This data set lists the formation energy, band gap and volume per atom of 8 crystals of space group R3. All values were calculated with r2SCAN in VASP.

| crystal | formation energy (eV/atom) | band gap (eV) | volume per atom (Å³) |
|---|---|---|---|
| TaNb5P6 | −0.2619 | 0.0 | 19.8 |
| Co4Se7S | −0.2698 | 0.0 | 15.9 |
| Pd3PtSi4 | −0.3175 | 0.0 | 14.5 |
| Pd4Sb4TeSe3 | −0.4239 | 0.0 | 22.4 |
| MgCdWGeO6 | −1.9959 | 1.9 | 12.4 |
| ScGaIn2O6 | −2.3832 | 3.0 | 11.8 |
| KLiNb2O6 | −2.7866 | 3.3 | 12.5 |
| Li4TaNb3O12 | −2.8915 | 4.0 | 10.5 |

Of the crystals listed, Li4TaNb3O12 has the smallest volume per atom (10.5 Å³) and Pd4Sb4TeSe3 the largest (22.4 Å³). As a rule, though not without exception, a larger band gap is accompanied by a smaller volume per atom in this set.

One counter-example is KLiNb2O6, whose band gap of 3.3 eV is larger than the 1.9 eV of MgCdWGeO6. Even so, its volume per atom is larger, at 12.5 Å³ compared with 12.4 Å³. Taking only the 4 crystals that contain oxygen, the mean volume per atom comes to 11.8 Å³. The other crystals give a mean of 18.1 Å³.